The following phonon-limited resistivity at 300 K and elastic constant C11 of 9 crystals that contain platinum come from calculations I ran in the unnamed code with PBEsol.

| crystal | resistivity from phonons at 300 K (μΩ cm) | C11 (GPa) |
|---|---|---|
| Pt7Sb (Fm-3m) | 42.67 | 295.27 |
| CuPtMo6 (Pm-3) | 36.42 | 507.61 |
| Pt7Sn (Fm-3m) | 23.13 | 321.59 |
| Ta2Al3Pt (P6_3/mmc) | 18.52 | 333.20 |
| NbPtRu2 (P4/mmm) | 12.02 | 474.37 |
| LiPt7 (Fm-3m) | 9.59 | 349.09 |
| Pd5Pt3 (R-3m) | 9.48 | 347.77 |
| PtRu2 (CdI2 type) | 9.41 | 596.73 |
| CuPtIrRu (P4mm) | 7.38 | 555.59 |

On the whole, the elastic constant C11 falls as the phonon-limited resistivity at 300 K rises, though not for every pair. CuPtMo6 goes against this. Its phonon-limited resistivity at 300 K is higher than that of Pd5Pt3 (36.42 μΩ cm against 9.48 μΩ cm), yet its elastic constant C11 is higher (507.61 GPa against 347.77 GPa). With phonon-limited resistivity at 300 K values of 9.48 μΩ cm and 9.41 μΩ cm, Pd5Pt3 and PtRu2 are almost equal in this respect, yet their elastic constant C11 differs clearly: 347.77 GPa against 596.73 GPa.